## Effective electron mass, formation energy and volume per atom of crystals of space group P4mm

For 11 crystals of space group P4mm, the effective electron mass, formation energy and volume per atom listed here come from calculations with PBE+D3(BJ), carried out in VASP. The mean atomic mass shown alongside follows from the formula alone and is not a calculated result.

```
crystal     electron mass (mₑ)  mean atomic mass (u)  formation energy (eV/atom)  volume per atom (Å³)
LuScI2O2                  2.65                 84.29                       -2.83                21.319
ZrPbI2O2                  0.86                 97.37                       -1.92                23.207
CaZrI2O2                  0.79                 69.52                       -2.59                21.965
Li2Be2SeC                 0.71                 20.48                       -0.36                10.602
Ba2SnPbCl8                0.60                 73.68                       -1.89                28.500
MgPbO2                    0.55                 65.88                       -1.69                16.775
MgSnO2                    0.51                 43.75                       -1.81                17.094
CaSnO2                    0.40                 47.70                       -2.06                17.129
MgCdSnO3                  0.39                 50.57                       -1.50                14.125
MgGeO3                    0.24                 28.99                       -1.94                11.401
LaBiSe2Cl2                0.20                 96.12                       -1.48                24.847
```

As a rule, crystals with a larger volume per atom here also have a higher mean atomic mass, though the pattern is not without exceptions. Ba2SnPbCl8 and ZrPbI2O2 go against the tendency: Ba2SnPbCl8 has the larger volume per atom of the two (28.500 Å³ against 23.207 Å³), while its mean atomic mass is lower (73.68 u against 97.37 u). A mean volume per atom of 14.849 Å³ for the 4 crystals that contain magnesium stands against 21.081 Å³ for all the others.

These calculations say nothing about whether each crystal can be made in practice, and a few of them have so far existed only on paper.